## Screening of sheets that contain selenium by energy above the bulk and mean nearest-neighbour distance

We ran PET-MAD-S 1.6+D3(BJ) calculations in UPET for 10 sheets that contain selenium. The table gives the resulting energy above the bulk and mean nearest-neighbour distance for each of them.

| crystal | form | energy above the bulk (J/m²) | mean nearest-neighbour distance (Å) |
|---|---|---|---|
| Bi2TeSe2 | single layer | 0.345 | 2.93 |
| Sb4Te3Se2S | 2 layers | 0.336 | 2.87 |
| Bi3SbTe3Se3 | single layer | 0.338 | 2.92 |
| TiPt2Se4S2 | single layer | 0.447 | 2.44 |
| SiSeS | 3 layers | 0.396 | 2.37 |
| W2TeSe3 | single layer | 0.427 | 2.56 |
| HfSe2 | 4 layers | 0.345 | 2.66 |
| Mo3Se2S4 | 2 layers | 0.486 | 2.43 |
| ScAuSeS | 3 layers | 0.425 | 2.48 |
| HfSeS | 3 layers | 0.355 | 2.58 |

Sorting the table by mean nearest-neighbour distance shows that the energy above the bulk mostly goes the other way, so a larger mean nearest-neighbour distance tends to go with a lower energy above the bulk. Compare Bi2TeSe2 with Sb4Te3Se2S: the mean nearest-neighbour distance is larger for Bi2TeSe2 (2.93 Å against 2.87 Å), while the energy above the bulk is higher (0.345 J/m² against 0.336 J/m²). The mean energy above the bulk is 0.361 J/m² among the 4 crystals that contain tellurium and 0.409 J/m² among the rest. At the top of the range, the energy above the bulk of Mo3Se2S4 is highest, at 0.486 J/m². At the bottom sits Sb4Te3Se2S, with 0.336 J/m².